The band gaps of 8 crystals that contain sulfur were computed at the LAK level with VASP 6.6.1. The table below collects the results. Before these calculations, the structures had been relaxed with PBE+D3(BJ). The mean atomic mass followed from the formula and was not part of the calculated results.

| crystal | structure | band gap (eV) | mean atomic mass (u) |
|---|---|---|---|
| SnS2 | I-42d | 2.4 | 60.9 |
| WMoSeS3 | Pm | 1.0 | 75.8 |
| InS | R3m | 1.5 | 73.4 |
| NbWMo2S8 | Pmm2 | 0.0 | 60.4 |
| MoSeS | R3m | 0.9 | 69.0 |
| TaVS4 | P-6m2 | 0.0 | 60.0 |
| TiSi2SnS8 | P-42m | 0.8 | 39.9 |
| TiMoS4 | P-6m2 | 0.0 | 45.3 |

Crystals with a larger band gap mostly had a higher mean atomic mass as well. SnS2 and WMoSeS3 did not follow this tendency. SnS2 had the larger band gap of the two (2.4 eV against 1.0 eV), but its mean atomic mass of 60.9 u was lower than the 75.8 u of WMoSeS3.